This table covers 6 crystals that contain sulfur. Their Poisson's ratio, bulk modulus, volume per atom and Debye temperature were calculated with PBE using CP2K 2026.2.

```
crystal	structure	Poisson's ratio	bulk modulus (GPa)	volume per atom (Å³)	elastic Debye temperature (K)
ZnS	rock salt	0.281	86.79	16.7	394
CsAlS2	Fd-3m	0.333	37.92	33.2	234
NaSbS2	R-3m	0.240	43.26	23.5	313
Pb4Se3S	Pm-3m	0.254	47.83	29.8	205
PbS	NiAs type	0.290	51.49	27.6	205
Y2Te2S	P-6m2	0.351	48.18	34.2	194
```

The volume per atom and the Debye temperature mostly move in opposite directions in this table. Compared with PbS, CsAlS2 has a larger volume per atom, 33.2 Å³ against 27.6 Å³. Even so, its Debye temperature of 234 K is higher than that of PbS, 205 K. Y2Te2S shows the largest volume per atom in the table (34.2 Å³), while ZnS shows the smallest (16.7 Å³).